This table covers 6 crystals of four elements. Its columns hold the mean nearest-neighbour distance and Fermi velocity, which we obtain from PBEsol calculations in the unnamed code.

```
crystal   structure  mean nearest-neighbour distance (Å)  mean Fermi velocity (×10⁵ m/s)
HfAlCoRh       P4mm                                 2.61                             3.6
AlRhRuW        P4mm                                 2.60                             5.3
HfWSiC          R3m                                 2.28                             3.9
HfMoCN         P3m1                                 2.20                             3.6
TiNbCN         Pmm2                                 2.19                             2.6
LiVSO          P3m1                                 2.14                             2.5
```

The mean nearest-neighbour distance is largest for HfAlCoRh and smallest for LiVSO: 2.61 Å against 2.14 Å. Where the Fermi velocity is higher, the mean nearest-neighbour distance tends to be larger too. HfWSiC and HfAlCoRh break the tendency. The Fermi velocity is higher for HfWSiC (3.9 ×10⁵ m/s, against 3.6 ×10⁵ m/s), while the mean nearest-neighbour distance is smaller for HfWSiC (2.28 Å, against 2.61 Å).